### Films that contain titanium: calculated density of states near the Fermi level, work function and surface energy

The density of states near the Fermi level, work function and surface energy reported here for 12 films that contain titanium are calculated values. I obtained them with PBEsol, as implemented in SIESTA 5.4.2, and list them in the table.

```
crystal	crystal structure	film	DOS within 0.2 eV of the Fermi level (states/eV per atom)	work function (eV)	surface energy (J/m²)
ZrTiN2(10-10)	R-3m	3.6 Å	0.655	2.24	3.0
LiTiO2(110)	P4/mmm	6.3 Å	0.238	2.30	1.0
TiN(001)	rock salt	4.2 Å	0.463	2.37	1.7
HfTi2NbN4(010)	C2/m	6.1 Å	0.495	3.00	3.0
Ti3Nb3Bi2(10-10)	R32	8.7 Å	1.058	3.40	1.7
Ti2MoSi6(001)	C222	13.0 Å	0.601	3.58	2.3
ZrTiSi2(100)	Pmn2_1	5.6 Å	0.542	3.71	2.1
TiAl(110)	P4/mmm	11.9 Å	0.902	3.81	1.9
HfTiC2(110)	P4/mmm	6.7 Å	0.206	4.01	2.0
TiNiSi2(100)	Pmn2_1	9.5 Å	0.480	4.20	1.7
TiTaSi2(11-20)	R-3m	5.4 Å	0.898	4.27	2.2
TiNiGe2(100)	Pmn2_1	5.8 Å	0.783	4.38	1.4
```

Averaged over the 3 crystals that contain nitrogen, the surface energy is 2.6 J/m². For the other crystals the mean is 1.8 J/m². In this table I find no clear relation between the work function and the surface energy.